## Crystals of space group I4/mcm that contain cobalt compared by lattice parameter c and volume per atom

This table holds lattice parameter c and volume per atom for 10 crystals of space group I4/mcm that contain cobalt. The values come from PET-OMat-S calculations run in UPET 0.3.1.

| crystal | c (Å) | volume per atom (Å³) |
|---|---|---|
| Co2B | 4.236 | 8.66 |
| MnCo2 | 4.270 | 11.14 |
| Co2Ni | 4.532 | 11.46 |
| Co2Cu | 4.528 | 11.84 |
| Co2Pd | 5.091 | 13.73 |
| CoGe2 | 5.100 | 14.20 |
| Co2Ag | 5.145 | 14.63 |
| Ta2Co | 4.980 | 15.54 |
| CoSn2 | 5.473 | 18.59 |
| CoPb2 | 5.711 | 21.79 |

For the lattice parameter c, the two ends of the table are Co2B at 4.236 Å and CoPb2 at 5.711 Å. In most pairs, the crystal with the larger lattice parameter c also has the larger volume per atom. An exception appears with CoGe2 (lattice parameter c 5.100 Å, volume per atom 14.20 Å³) and Ta2Co (lattice parameter c 4.980 Å, volume per atom 15.54 Å³): the crystal with the larger lattice parameter c, CoGe2, has the smaller volume per atom. The lattice parameter c grows steadily along CoGe2 5.100 Å, CoSn2 5.473 Å, CoPb2 5.711 Å, where a single element is replaced by the next one down its group.